Crystals that contain oxygen and their calculated formation energy and mean nearest-neighbour distance

For 7 crystals that contain oxygen, the table gives the formation energy and mean nearest-neighbour distance. These are calculated values, obtained with MACE-MPA-0+D3(BJ) in MACE.

```
crystal	structure	formation energy (eV/atom)	mean nearest-neighbour distance (Å)
LaLuY2O6	Pm	-3.74	2.259
BaZrO3	I4/mcm	-3.47	2.271
Sc2AlBiO6	R3	-2.97	2.007
KLiTa2O6	R3	-2.84	2.024
Na2TaNbO6	C2	-2.66	2.059
MgZnO2	Pmc2_1	-2.22	1.971
NbCuO3	R-3c	-1.94	1.995
```

- The formation energy ranges from -3.74 eV/atom for LaLuY2O6 up to -1.94 eV/atom for NbCuO3.
- If we compare two crystals, the one with the larger mean nearest-neighbour distance will in most cases have the lower formation energy.
- One exception: Na2TaNbO6 has a larger mean nearest-neighbour distance than Sc2AlBiO6 (2.059 Å against 2.007 Å), while its formation energy is higher (-2.66 eV/atom against -2.97 eV/atom).